For 15 crystals of four elements, the densities of states near the Fermi level were calculated with r2SCAN using Quantum ESPRESSO, and the results are collected in the table below. The crystal structures used in these calculations had previously been relaxed with PBE. Whereas the other quantities were calculated, the mean atomic mass is fixed by the chemical formula.

<table>
<tr><th>crystal</th><th>structure</th><th>DOS within 0.2 eV of the Fermi level (states/eV per atom)</th><th>mean atomic mass (u)</th></tr>
<tr><td>ZrMoO4F2</td><td>Pmmm</td><td>0.191</td><td>36</td></tr>
<tr><td>Cu6PdRuN2</td><td>P4/mmm</td><td>0.389</td><td>62</td></tr>
<tr><td>HfTaNb2N4</td><td>C2/m</td><td>0.308</td><td>75</td></tr>
<tr><td>ZrHf4C4O</td><td>R3m</td><td>0.275</td><td>87</td></tr>
<tr><td>Sc2Cu3Ru3C2</td><td>P-4m2</td><td>0.311</td><td>61</td></tr>
<tr><td>TiVMoN3</td><td>P3m1</td><td>0.500</td><td>39</td></tr>
<tr><td>ZrTi2VSi4</td><td>Pmmm</td><td>0.521</td><td>44</td></tr>
<tr><td>TaWMo2P4</td><td>Pmm2</td><td>0.374</td><td>85</td></tr>
<tr><td>Ti2TaVSi4</td><td>Pmm2</td><td>0.475</td><td>55</td></tr>
<tr><td>K2CoAgF6</td><td>Fm-3m</td><td>0.965</td><td>36</td></tr>
<tr><td>HfMoO4F2</td><td>Pmmm</td><td>0.200</td><td>47</td></tr>
<tr><td>ZrHfIr6B</td><td>P4mm</td><td>0.361</td><td>159</td></tr>
<tr><td>CoNiRuSi6</td><td>Imm2</td><td>0.342</td><td>43</td></tr>
<tr><td>CoNiPdRu</td><td>Pmmm</td><td>0.440</td><td>81</td></tr>
<tr><td>TaNbMo2P4</td><td>P3m1</td><td>0.435</td><td>74</td></tr>
</table>

The highest density of states near the Fermi level in the table belongs to K2CoAgF6, at 0.965 states/eV per atom, while the lowest is that of ZrMoO4F2, at 0.191 states/eV per atom. There is no evident relation in this table between the density of states near the Fermi level of a crystal and its mean atomic mass. A mean density of states near the Fermi level of 0.222 states/eV per atom is found for the 3 crystals that contain oxygen, compared with 0.452 states/eV per atom for the rest of the table.

These results do not indicate whether all of the crystals can be made. Some of them remain purely theoretical.